## Crystals of space group R-3m: Fermi velocity and formation energy

Here we turn to 12 crystals of space group R-3m, whose Fermi velocity and formation energy were calculated with vdW-DF-cx. All calculations were made in SIESTA, and the table below sets out the results.

| crystal | mean Fermi velocity (×10⁵ m/s) | formation energy (eV/atom) |
|---|---|---|
| GaInBi2 | 9.480 | 0.063 |
| RuMo | 5.554 | 0.130 |
| GaInSb2 | 8.738 | 0.012 |
| ZnNi | 4.218 | -0.138 |
| ZnPd | 8.112 | -0.395 |
| CuIr | 3.745 | 0.121 |
| TaNbC2 | 7.424 | -0.723 |
| HgZnTe2 | 6.036 | -0.140 |
| CuAg | 12.653 | 0.141 |
| FeNi | 3.491 | 0.009 |
| NbW | 4.931 | 0.427 |
| ZnCdTe2 | 5.321 | -0.200 |

In this set of crystals, knowing the Fermi velocity tells us little about the formation energy. The two show no clear connection. Of all the crystals in the table, NbW has the highest formation energy, 0.427 eV/atom, and TaNbC2 the lowest, -0.723 eV/atom.